The table below lists the formation energies of 11 crystals that contain nitrogen, as they were calculated with PBE in VASP. No calculation was needed for the mean atomic mass, which was obtained from the formula of each crystal.

```
crystal,formation energy (eV/atom),mean atomic mass (u)
TcN (rock salt),0.495,55.5
CdSnSbN (P3m1),0.382,91.7
MgCo2CuN (P4/mmm),0.221,43.9
RuMoN2 (Pnnm),0.095,56.3
AlGa2As2N (P3m1),-0.214,55.0
AlGa3In4PN7 (Pm),-0.214,51.5
Mo2N (P6_3/mmc),-0.299,68.6
Al3GaIn4N8 (Pm),-0.452,45.1
Nb3Mo2N5 (C2/m),-0.664,54.1
ScAl2Ga2InN6 (Cm),-0.832,36.4
Zr3N2 (R-3m),-1.444,60.3
```

In this table, knowing the formation energy of a crystal said little about its mean atomic mass. The formation energy ranged from −1.444 eV/atom for Zr3N2 to 0.495 eV/atom for TcN.